Density and volume per atom of crystals of space group P6/mmm

The density and volume per atom given here for 8 crystals of space group P6/mmm are calculated values (PET-OMAD-S, UPET). Unlike the other columns, the mean atomic mass was derived from the formula.

| crystal | density (g/cm³) | mean atomic mass (u) | volume per atom (Å³) |
|---|---|---|---|
| InBi2 | 9.866 | 177.6 | 29.89 |
| AlP2 | 3.185 | 29.6 | 15.45 |
| LaH2Cl | 3.651 | 44.1 | 20.05 |
| LaPt5 | 16.726 | 185.7 | 18.44 |
| YH2Cl | 3.221 | 31.6 | 16.29 |
| ScH2Cl | 2.620 | 20.6 | 13.06 |
| WSeO6 | 5.445 | 44.9 | 13.68 |
| InNi | 8.568 | 86.8 | 16.81 |

- With some exceptions, the crystals with a higher density are also those with a larger volume per atom.
- An exception is WSeO6: its density is higher than that of YH2Cl (5.445 g/cm³ against 3.221 g/cm³), yet its volume per atom is smaller (13.68 Å³ against 16.29 Å³).
- InNi and LaH2Cl also depart from the trend. InNi has the higher density (8.568 g/cm³ against 3.651 g/cm³) but the smaller volume per atom (16.81 Å³ against 20.05 Å³).
- For each crystal, the density in g/cm³ is 1.6605 times the mean atomic mass in u divided by the volume per atom in Å³.
- Along ScH2Cl 13.06 Å³, YH2Cl 16.29 Å³, LaH2Cl 20.05 Å³, where only one element changes, going down its group, the volume per atom increases monotonically.
- The largest volume per atom in the table is found for InBi2, with 29.89 Å³. The smallest volume per atom is that of ScH2Cl, with 13.06 Å³.